### Defect formation energy, maximum shift of a host atom, outward shift of the neighbours and density of states near the Fermi level across point defects in crystals that contain molybdenum

We worked through 8 point defects in crystals that contain molybdenum in GPAW 26.7.0, computing the defect formation energy, maximum shift of a host atom, outward shift of the neighbours and density of states near the Fermi level of each with PBE+D3(BJ), and the results went into the table below.

| crystal | crystal structure | defect | defect formation energy (eV) | max. shift of a host atom (Å) | mean outward shift of neighbours (Å) | DOS within 0.4 eV of the Fermi level (states/eV per atom) |
|---|---|---|---|---|---|---|
| NbMoSe2S2 | P-6m2 | Se-on-S antisite, cell of 24 atoms | 0.377 | 0.028 | 0.03 | 0.395 |
| VMoSe3S | P3m1 | V-on-Mo antisite, cell of 24 atoms | 0.203 | 0.051 | −0.05 | 0.459 |
| NbMoS4 | P-6m2 | Nb vacancy, cell of 23 atoms | 5.735 | 0.059 | 0.03 | 0.280 |
| Ta2WMoS8 | Pmm2 | Ta vacancy (site 2 of 2), cell of 23 atoms | 6.676 | 0.073 | 0.03 | 0.536 |
| TaW2MoS8 | P-6m2 | W vacancy, cell of 35 atoms | 6.459 | 0.079 | 0.04 | 0.380 |
| NbWMo2S8 | P3m1 | Mo vacancy (site 1 of 2), cell of 35 atoms | 6.902 | 0.102 | 0.06 | 0.412 |
| TaMoSe2S2 | P3m1 | S-on-Ta antisite, cell of 24 atoms | 4.267 | 0.258 | 0.10 | 0.155 |
| TaMoS4 | P-6m2 | S vacancy (next to 3 Ta), cell of 23 atoms | 3.149 | 0.303 | 0.14 | 0.250 |

We saw maximum shift of a host atom follow outward shift of the neighbours in the main, so that a larger outward shift of the neighbours usually went with a larger maximum shift of a host atom. An exception we marked was the Se-on-S antisite in NbMoSe2S2. Its outward shift of the neighbours of 0.03 Å was larger than the −0.05 Å of the V-on-Mo antisite in VMoSe3S, but its maximum shift of a host atom of 0.028 Å came out smaller than the 0.051 Å of the V-on-Mo antisite in VMoSe3S. Among the 4 crystals that contain tantalum, the average outward shift of the neighbours was 0.08 Å, against 0.02 Å among all the others.

For the defects, we used neutral charge states and energies relative to the pure elements, with which atoms were exchanged.